Table of maximum shift of a host atom, density of states near the Fermi level and defect formation energy for a set of iron vacancies

Listed below are the maximum shift of a host atom, density of states near the Fermi level and defect formation energy of 15 iron vacancies. All values are calculated, with PBE as the method and VASP as the program.

| crystal | crystal structure | defect | max. shift of a host atom (Å) | DOS within 0.4 eV of the Fermi level (states/eV per atom) | defect formation energy (eV) |
|---|---|---|---|---|---|
| Fe2As | P4/nmm | Fe vacancy (9-fold site), cell of 23 atoms | 0.096 | 0.927 | −0.29 |
| Cr2FeS4 | spinel | Fe vacancy, cell of 27 atoms | 0.059 | 0.436 | 0.66 |
| CaFe2AsP | I4mm | Fe vacancy, cell of 24 atoms | 0.200 | 0.643 | 0.82 |
| TiFe | CsCl type | Fe vacancy, cell of 31 atoms | 0.058 | 0.445 | 0.83 |
| FePd | P4/mmm | Fe vacancy, +1.2% biaxial strain in the (001) plane, cell of 31 atoms | 0.042 | 0.865 | 1.31 |
| Lu2Al3Fe | R-3m | Fe vacancy, cell of 23 atoms | 0.057 | 0.750 | 1.34 |
| BaHfFe2Si2 | P4mm | Fe vacancy, cell of 23 atoms | 0.321 | 0.789 | 1.41 |
| FeCoNi | P3m1 | Fe vacancy, +1.5% biaxial strain in the (0001) plane, cell of 26 atoms | 0.059 | 1.218 | 1.53 |
| Fe6NiPt | P4/mmm | Fe vacancy (next to 8 Fe), cell of 31 atoms | 0.088 | 0.997 | 1.61 |
| MnFePd6 | Fm-3m | Fe vacancy, cell of 31 atoms | 0.008 | 0.886 | 1.64 |
| FeNi | R-3m | Fe vacancy, cell of 31 atoms | 0.048 | 1.113 | 1.73 |
| FeNi6Pt | P4/mmm | Fe vacancy, cell of 31 atoms | 0.034 | 1.292 | 1.83 |
| V2FePd | P4/mmm | Fe vacancy, cell of 31 atoms | 0.135 | 1.173 | 2.13 |
| Fe | bcc | Fe vacancy, cell of 31 atoms | 0.074 | 1.000 | 2.27 |
| ZrFe2 | cubic Laves | Fe vacancy, cell of 23 atoms | 0.022 | 0.961 | 2.73 |

The values of defect formation energy are bounded by those of the Fe vacancy in ZrFe2 and the Fe vacancy in Fe2As, at 2.73 eV and −0.29 eV respectively. Where the density of states near the Fermi level is higher, the defect formation energy is usually higher too. One departure from the trend concerns the Fe vacancy in FeCoNi and the Fe vacancy in ZrFe2. With a density of states near the Fermi level of 1.218 states/eV per atom, the Fe vacancy in FeCoNi lies above the Fe vacancy in ZrFe2 at 0.961 states/eV per atom, but its defect formation energy, 1.53 eV, is lower than that of the Fe vacancy in ZrFe2, 2.73 eV.

The energies listed are for neutral defects, the atoms being exchanged with the pure elements.